The bulk modulus, Young's modulus and lattice parameter c of 16 crystals of space group P1 that contain arsenic are collected here. Each value is the result of a calculation with PET-OMat-S+D3(BJ) in UPET.

\begin{tabular}{lrrr}
\hline
crystal & bulk modulus (GPa) & Young's modulus (GPa) & c (Å) \\
\hline
Cd4AsPCl2 & 19.75 & 20.8 & 8.44 \\
ZnCdAsPS6 & 29.10 & 40.2 & 6.84 \\
In7Sb3As3P & 48.86 & 59.3 & 7.68 \\
Al5Ga3Sb7As & 54.34 & 75.3 & 8.61 \\
AlGa2In3As6 & 60.80 & 76.9 & 7.22 \\
Cd2GeSnAsP3 & 63.20 & 78.2 & 7.00 \\
AlGaInAs3 & 63.82 & 83.7 & 7.12 \\
Ga5Sb3AsP & 58.20 & 86.9 & 7.23 \\
Al5GaSb2As4 & 65.29 & 90.3 & 7.14 \\
AlGa2SbAs2 & 61.81 & 90.5 & 7.14 \\
Al7Sb3As3P & 66.20 & 90.7 & 7.15 \\
Al12BiSb2As3P6 & 71.32 & 91.5 & 9.00 \\
Ga12BiSb2As3P6 & 64.95 & 92.5 & 9.01 \\
Ga5Sb2AsP2 & 63.20 & 96.4 & 7.07 \\
Ga4InAs2P3 & 71.25 & 101.1 & 6.89 \\
Ga5SbAsP3 & 70.10 & 107.7 & 6.89 \\
\hline
\end{tabular}

Between the Young's modulus and the lattice parameter c, this table shows no clear connection. Compare Al7Sb3As3P and Al12BiSb2As3P6. Their Young's moduli nearly match at 90.7 GPa and 91.5 GPa, while their lattice parameters c are 7.15 Å and 9.00 Å.

These are calculated crystals, and the calculations do not show that all of them can be made. Some have never existed outside of paper.